## Computed values of effective electron mass and band gap for crystals of three elements

The table below contains 14 crystals of three elements, together with their effective electron mass and band gap as calculated in GPAW with r2SCAN+D3(BJ). All calculations use crystal structures that had previously been relaxed with PBE. Unlike the other columns, the mean atomic mass is not calculated but taken from the formula.

| crystal | structure | mean atomic mass (u) | electron mass (mₑ) | band gap (eV) |
|---|---|---|---|---|
| Na3PS4 | P-42_1c | 29 | 0.64 | 2.6 |
| ZnPbCl6 | R-3 | 61 | 0.63 | 1.0 |
| ZnGeCl6 | R-3 | 44 | 0.58 | 1.7 |
| GaP3O9 | Cc | 24 | 0.56 | 5.5 |
| BaMgS2 | R-3m | 56 | 0.45 | 2.3 |
| Cs3RbF4 | Cmmm | 70 | 0.44 | 5.9 |
| GaAlP2 | P3m1 | 40 | 0.36 | 1.9 |
| K2CuAs | Cmcm | 54 | 0.35 | 1.4 |
| Al2CS | R3m | 25 | 0.33 | 1.3 |
| GaInP2 | P3m1 | 62 | 0.19 | 1.0 |
| Ga2AsP | P3m1 | 61 | 0.18 | 1.1 |
| Al3SbAs2 | P3m1 | 59 | 0.13 | 1.0 |
| GaAlSb2 | P3m1 | 85 | 0.07 | 0.6 |
| AlGa5As6 | C222 | 69 | 0.05 | 0.9 |

The band gap broadly follows the effective electron mass: where the effective electron mass is larger, the band gap is mostly larger too. The tendency does not hold for every pair. For ZnPbCl6, the effective electron mass is larger than for GaAlP2 (0.63 mₑ and 0.36 mₑ), but the band gap is smaller (1.0 eV and 1.9 eV). Similarly, ZnGeCl6 and Cs3RbF4 do not conform. The effective electron mass of ZnGeCl6, 0.58 mₑ, is larger than the 0.44 mₑ of Cs3RbF4. Even so, the band gap of ZnGeCl6 (1.7 eV) is smaller than that of Cs3RbF4 (5.9 eV). For the 5 crystals that contain aluminium, the effective electron mass averages 0.19 mₑ. The other crystals average 0.45 mₑ.